Here 10 crystals of space group C2 are listed with band gaps. These values were calculated in SIESTA 5.4.2 with PBE. These calculations start from structures relaxed with r2SCAN. Unlike the other columns, the mean atomic mass follows directly from the formula.

```json
[
  {"crystal": "LuScSi2O7", "band gap (eV)": 4.7, "mean atomic mass (u)": 35.28},
  {"crystal": "ScAlSi2O7", "band gap (eV)": 4.5, "mean atomic mass (u)": 21.83},
  {"crystal": "ScInSi2O7", "band gap (eV)": 3.6, "mean atomic mass (u)": 29.81},
  {"crystal": "LuInSi2O7", "band gap (eV)": 3.6, "mean atomic mass (u)": 41.63},
  {"crystal": "Zr3Ge3N8", "band gap (eV)": 1.6, "mean atomic mass (u)": 43.12},
  {"crystal": "GaIn3Hg2Se8", "band gap (eV)": 0.9, "mean atomic mass (u)": 103.37},
  {"crystal": "Nb4As3N", "band gap (eV)": 0.0, "mean atomic mass (u)": 76.30},
  {"crystal": "RhRu", "band gap (eV)": 0.0, "mean atomic mass (u)": 101.99},
  {"crystal": "Nb4AsP3", "band gap (eV)": 0.0, "mean atomic mass (u)": 67.43},
  {"crystal": "Zr3Hf2VN6", "band gap (eV)": 0.0, "mean atomic mass (u)": 63.80}
]
```

Crystals that contain silicon number 4. Their band gap averages 4.1 eV. The rest average 0.4 eV. The table shows a tendency. As the mean atomic mass grows, the band gap mostly falls. Compare GaIn3Hg2Se8 with Nb4AsP3. The mean atomic mass of GaIn3Hg2Se8 is higher: 103.37 u against 67.43 u. The band gap of GaIn3Hg2Se8 is larger: 0.9 eV against 0.0 eV.